# Change in volume per atom and distance to the site's neighbours across point defects in crystals that contain nitrogen

Values for change in volume per atom and distance to the site's neighbours of 10 point defects in crystals that contain nitrogen come from PBE calculations run in Quantum ESPRESSO 7.5.

```
crystal,crystal structure,defect,change in volume (%),mean distance to neighbours (Å)
Ta2Nb4CN2,C2,25% Pb,7.1,2.5854
Hf2CN,R-3m,25% P,5.5,2.4472
AlN,rock salt,"S-doped, cell of 54 atoms",3.8,2.2411
V2CN,P4/mmm,"P-doped, cell of 32 atoms",3.8,2.2888
Ti4CN3,P4/mmm,"S-doped, cell of 32 atoms",3.7,2.3427
GaN,wurtzite,"P-doped, cell of 36 atoms",3.6,2.2317
SiGe5N8,Pm,"O-doped, cell of 28 atoms",1.8,1.9244
NbVN2,Pmm2,"Ta-doped, cell of 32 atoms",1.5,2.1722
Al2Ga3InN6,P3m1,16.7% C,0.9,2.1258
TiMoN2,P3m1,6.25% O,0.2,2.2180
```

The distance to the site's neighbours and the change in volume per atom tend to move together: larger distance to the site's neighbours, larger change in volume per atom. TiMoN2 with 6.25% O breaks the pattern relative to O-doped SiGe5N8, with a larger distance to the site's neighbours (2.2180 Å vs 1.9244 Å) but a smaller change in volume per atom (0.2 % vs 1.8 %). S-doped AlN and TiMoN2 with 6.25% O have nearly the same distance to the site's neighbours (2.2411 Å, 2.2180 Å) but clearly different change in volume per atom: 3.8 % vs 0.2 %.